We calculated the density of states near the Fermi level, density and volume per atom of 11 crystals of space group R-3m that contain silicon with LDA in SIESTA. The table collects the results.

```
crystal     DOS within 0.2 eV of the Fermi level (states/eV per atom)  density (g/cm³)  volume per atom (Å³)
SrSi2                                                            0.19            3.457                23.021
NiIrSi4                                                          0.22            7.190                13.982
TiNiSi4                                                          0.34            4.269                14.192
BaSi2                                                            0.36            4.257                25.161
Si7Ge                                                            0.44            2.594                21.541
W2SiC                                                            0.61           13.586                12.460
CoNiMo2Si2                                                       0.65            7.229                14.001
CoPdMo2Si2                                                       0.65            7.514                15.227
Nb2SiC                                                           0.65            6.820                13.751
Mo2SiC                                                           0.72            7.684                12.534
CoPtMo2Si2                                                       0.82            8.973                15.485
```

The density is highest for W2SiC (13.586 g/cm³) and lowest for Si7Ge (2.594 g/cm³). In general, the density of states near the Fermi level is higher for crystals whose density is higher. Compared with Si7Ge, NiIrSi4 has the higher density (7.190 g/cm³ against 2.594 g/cm³), yet its density of states near the Fermi level is lower, at 0.22 states/eV per atom against 0.44 states/eV per atom. The density grows at each step along CoNiMo2Si2 7.229 g/cm³, CoPdMo2Si2 7.514 g/cm³, CoPtMo2Si2 8.973 g/cm³, in which one element moves down its group. Nearly equal density does not imply similar density of states near the Fermi level: NiIrSi4 and CoNiMo2Si2 have 7.190 g/cm³ and 7.229 g/cm³, but 0.22 states/eV per atom and 0.65 states/eV per atom. Crystals that contain carbon (3 in the table) average 9.363 g/cm³ in density, the others 5.685 g/cm³.

As LDA usually underestimates volumes slightly, the calculated densities tend to be slightly too high.